For 12 point defects in crystals that contain niobium, the maximum atomic spin moment and maximum gap near the Fermi level were calculated with PBEsol, using CP2K 2026.2, and are collected in the table that follows.

| crystal | crystal structure | defect | max. spin moment of an atom (μB) | max. gap near the Fermi level (eV) |
|---|---|---|---|---|
| KNbO3 | R3m | Ir-doped, cell of 45 atoms | 0.989 | 1.14 |
| K2TaNbO6 | P4/mmm | O vacancy (next to 2 Nb), cell of 29 atoms | 0.000 | 1.83 |
| Li2NbSbO6 | R-3 | Li vacancy, cell of 39 atoms | 0.118 | 2.80 |
| YScNb2O8 | P2 | Nb interstitial, cell of 25 atoms | 0.501 | 1.85 |
| YNbO4 | P2/c | Nb vacancy, cell of 23 atoms | 0.957 | 2.08 |
| NbBiO4 | Pnna | Ge-doped, cell of 48 atoms | 0.609 | 1.02 |
| TaNbO5 | Pmm2 | 5% N | 0.862 | 0.24 |
| LiNbF6 | R-3 | 16.7% O | 0.920 | 3.13 |
| NaLiNb2O6 | R3 | Hg-doped, cell of 40 atoms | 0.667 | 2.43 |
| ScNbGe2O8 | I-4 | Ge vacancy (site 1 of 2), cell of 23 atoms | 0.705 | 1.93 |
| NbCu3S4 | P-43m | Pb-doped, cell of 32 atoms | 0.342 | 0.85 |
| TaNbAl2N4O2 | P1 | N vacancy (site 1 of 4), cell of 29 atoms | 0.443 | 1.51 |

The largest maximum atomic spin moment in the table belongs to Ir-doped KNbO3 (0.989 μB), the smallest to the O vacancy in K2TaNbO6 (0.000 μB). For these crystals, knowing the maximum gap near the Fermi level tells us little about the maximum atomic spin moment. With maximum gaps near the Fermi level of 1.83 eV and 1.85 eV, the O vacancy in K2TaNbO6 and the Nb interstitial in YScNb2O8 are almost alike in this respect, yet the maximum atomic spin moment is 0.000 μB for the one and 0.501 μB for the other.